# Calculated volume per atom and density of crystals of space group Cmmm

For 11 crystals of space group Cmmm, the table gives the volume per atom and density obtained from WC calculations in SIESTA.

\begin{tabular}{lrr}
\hline
crystal & volume per atom (Å³) & density (g/cm³) \\
\hline
W2MoS9 & 27.262 & 3.82 \\
W2MoSe9 & 32.129 & 5.06 \\
TiNbO4 & 11.060 & 5.12 \\
ZrTiSe4 & 24.013 & 5.24 \\
W2MoO9 & 15.021 & 5.60 \\
TaNbAl6 & 15.685 & 5.77 \\
NbGe3O8 & 9.749 & 6.23 \\
VRu2WO8 & 10.379 & 7.53 \\
RuWO4 & 10.807 & 8.93 \\
TiTa5C6 & 10.856 & 13.06 \\
Ta5MoC6 & 10.891 & 13.63 \\
\hline
\end{tabular}

At 32.129 Å³, the volume per atom of W2MoSe9 is the largest in the set. That of NbGe3O8, 9.749 Å³, is the smallest. Crystals with a larger volume per atom mostly have a lower density.

With a volume per atom of 10.891 Å³, Ta5MoC6 exceeds NbGe3O8 (9.749 Å³) in this respect, yet the density of Ta5MoC6, 13.63 g/cm³, is higher than that of NbGe3O8, 6.23 g/cm³. Compared with NbGe3O8, Ta5MoC6 has the larger volume per atom but is still denser, since its atoms are heavier on average (89 u against 37 u). Consider RuWO4 and TiTa5C6: the volumes per atom are nearly equal, 10.807 Å³ and 10.856 Å³, but the densities are 8.93 g/cm³ and 13.06 g/cm³.